# How crystals of four elements compare: mean nearest-neighbour distance and bulk modulus

The table lists 13 crystals of four elements. For each one it gives the mean nearest-neighbour distance and bulk modulus. All values were calculated with PET-OMat-S in UPET 0.3.1.

```
crystal	structure	mean nearest-neighbour distance (Å)	bulk modulus (GPa)
YScV2O8	I-4	1.847	147
Hf3VWC5	R3m	2.222	265
CoNi2PtSi2	P3m1	2.379	211
Al5GaSbP5	Cm	2.404	73
ZrCoRuSi2	I-4m2	2.446	177
Al4CoAs4Se	R3m	2.453	61
Mn2Fe2CoNi	P4mm	2.459	101
Al6Co2Ni3Cu	Pmm2	2.479	155
Al2Ga5InAs8	Pm	2.495	59
Al4GaHgSe8	F-43m	2.598	57
Sr2ZnPdSi6	Cm	2.632	73
CdNi6Hg2Pb3	P-6m2	2.664	91
Si2GeSn2Pb	P3m1	2.670	46
```

Sort the crystals by bulk modulus, and the mean nearest-neighbour distance mostly falls as you go. Al6Co2Ni3Cu and Al5GaSbP5 go against the trend. The bulk modulus is 155 GPa for Al6Co2Ni3Cu and 73 GPa for Al5GaSbP5. But the mean nearest-neighbour distance is 2.479 Å for Al6Co2Ni3Cu and 2.404 Å for Al5GaSbP5, so it is larger for Al6Co2Ni3Cu. At the top for mean nearest-neighbour distance stands Si2GeSn2Pb, with 2.670 Å. At the bottom stands YScV2O8, with 1.847 Å.